Here I have collected surface energy and mean nearest-neighbour distance for 8 films with (11-20) faces. All values were calculated with PET-OMAD-S, using UPET 0.3.1.

| crystal | crystal structure | film | surface energy (J/m²) | mean nearest-neighbour distance (Å) |
|---|---|---|---|---|
| MoN(11-20) | WC type | 7.1 Å | 2.104 | 2.0959 |
| ScGaN2(11-20) | P3m1 | 8.4 Å | 1.417 | 1.9413 |
| TaPbSe2(11-20) | P-6m2 | 5.2 Å | 0.913 | 2.6307 |
| GaAlP2(11-20) | P3m1 | 3.9 Å | 0.765 | 2.2939 |
| MgZnSe2(11-20) | R3m | 8.2 Å | 0.408 | 2.4308 |
| GaInSbP(11-20) | R3m | 6.4 Å | 0.410 | 2.4928 |
| ZrNbCN(11-20) | P3m1 | 7.8 Å | 3.047 | 2.1238 |
| TaN(11-20) | WC type | 4.4 Å | 3.061 | 2.0823 |

On the whole, the surface energy falls as the mean nearest-neighbour distance rises: where the mean nearest-neighbour distance is larger, the surface energy is mostly lower. TaPbSe2(11-20) and MgZnSe2(11-20) go against this tendency. TaPbSe2(11-20) has the larger mean nearest-neighbour distance (2.6307 Å against 2.4308 Å), yet its surface energy is higher (0.913 J/m² against 0.408 J/m²). ZrNbCN(11-20) likewise does not follow the pattern when set beside ScGaN2(11-20). With 2.1238 Å against 1.9413 Å, its mean nearest-neighbour distance is larger, while its surface energy is higher: 3.047 J/m² for ZrNbCN(11-20) and 1.417 J/m² for ScGaN2(11-20).